The densities of states near the Fermi level shown for the following 7 crystals that contain bismuth were obtained by calculation, with AM05 as the method and SIESTA 5.4.2 as the code. These calculations start from structures that had already been relaxed with PBEsol. The column for mean atomic mass needs no calculation, since the formula determines it.

```
crystal,DOS within 0.2 eV of the Fermi level (states/eV per atom),mean atomic mass (u)
Sr2NbBiO6 (P4/mmm),0.13,57.3
Sr2MnBiO6 (Fm-3m),0.14,53.5
Sr2TiBiO6 (Fm-3m),0.20,52.8
AlInBiP (R3m),0.22,95.4
CuAgAuBi (P3m1),0.36,144.3
ZnInNiBi (P3m1),0.40,112.0
InAgBi (Imm2),0.43,143.9
```

In most cases, a crystal whose mean atomic mass is higher also has a higher density of states near the Fermi level. For Sr2NbBiO6 and Sr2TiBiO6, the relation is reversed. The mean atomic mass of Sr2NbBiO6 is higher (57.3 u against 52.8 u), but its density of states near the Fermi level is lower (0.13 states/eV per atom against 0.20 states/eV per atom). At 0.43 states/eV per atom, the density of states near the Fermi level of InAgBi is the highest in the set. At the other end is Sr2NbBiO6, with 0.13 states/eV per atom.